Below you'll find band gaps for 11 crystals that contain aluminium. These are calculated values. I used VASP with DSH. All crystal structures come from an earlier relaxation with r2SCAN. The mean atomic mass isn't a calculated result. It follows from the formula.

```
crystal                mean atomic mass (u)  band gap (eV)
Sr2NbAlO6 (Fm-3m)                     39.11            5.6
BaSrNbAlO6 (F-43m)                    44.08            5.5
ScAl3N4 (P3m1)                        22.74            5.0
BaZrAl2O6 (P4/mmm)                    37.85            3.7
AlAgO2 (R-3m)                         41.71            3.3
Ca2AlAgTe4 (I-42m)                    90.68            3.0
AlAgSe2 (I-42d)                       73.20            2.9
AlP (zinc blende)                     28.98            2.5
AlAgTeSe (I2_12_12_1)                 85.36            2.4
Al4Cu2AsPSe4 (C222)                   54.73            2.3
AlCuSO (P2/m)                         34.65            2.3
```

I looked for a relation between band gap and mean atomic mass. In this table there isn't a clear one. I split the table. The 3 crystals that contain selenium average 2.5 eV in band gap. The remaining ones average 3.9 eV.